# Computed Debye temperature, volume per atom, entropy at 298 K and density of crystals with the rock-salt structure that contain sulfur

We calculated the Debye temperature, volume per atom, entropy at 298 K and density of 8 crystals with the rock-salt structure that contain sulfur with LDA. The calculations were run in Quantum ESPRESSO, and the results are collected in the table below.

| crystal | elastic Debye temperature (K) | volume per atom (Å³) | entropy at 298 K (J/(K·mol of atoms)) | density (g/cm³) |
|---|---|---|---|---|
| PbS | 236 | 24.90 | 44 | 7.98 |
| BaS | 260 | 31.04 | 39 | 4.53 |
| SrS | 346 | 25.70 | 33 | 3.87 |
| LaS | 319 | 24.00 | 33 | 5.92 |
| YS | 397 | 19.85 | 29 | 5.06 |
| CaS | 479 | 21.52 | 27 | 2.78 |
| ScS | 525 | 16.55 | 25 | 3.86 |
| MgS | 589 | 16.87 | 25 | 2.77 |

The entropy at 298 K and the Debye temperature tend to run in opposite directions here. Where the entropy at 298 K is higher, the Debye temperature is mostly lower.